This covers 9 films with (110) faces. For each one the table gives maximum atomic spin moment and work function, calculated with r2SCAN in the unnamed plane-wave code. I didn't relax the structures with the method used here. They had been relaxed with PBEsol beforehand.

| crystal | crystal structure | film | max. spin moment of an atom (μB) | work function (eV) |
|---|---|---|---|---|
| EuO(110) | rock salt | 7.0 Å | 6.6 | 2.47 |
| ZrTi3CrN5(110) | I4mm | 6.4 Å | 2.6 | 2.73 |
| LiMnPd2(110) | Heusler | 6.4 Å | 4.2 | 4.22 |
| MnNi2Sn(110) | Heusler | 4.2 Å | 3.9 | 4.41 |
| MnFeNiPt(110) | P4mm | 9.5 Å | 4.1 | 4.65 |
| CoCu2(110) | I4/mmm | 3.5 Å | 2.0 | 4.72 |
| NiPd(110) | P4/mmm | 5.7 Å | 1.1 | 4.86 |
| NdB6(110) | Pm-3m | 8.7 Å | 3.4 | 5.11 |
| CoCuPt2(110) | Pmmm | 8.6 Å | 2.2 | 5.12 |

- Work function and maximum atomic spin moment tend to go opposite ways. Where the work function is larger, the maximum atomic spin moment is usually smaller.
- MnFeNiPt(110) and ZrTi3CrN5(110) go against this. MnFeNiPt(110) has the larger work function of the two (4.65 eV against 2.73 eV), but its maximum atomic spin moment is larger: 4.1 μB against 2.6 μB.
- The largest maximum atomic spin moment in the table belongs to EuO(110) (6.6 μB). The smallest belongs to NiPd(110) (1.1 μB).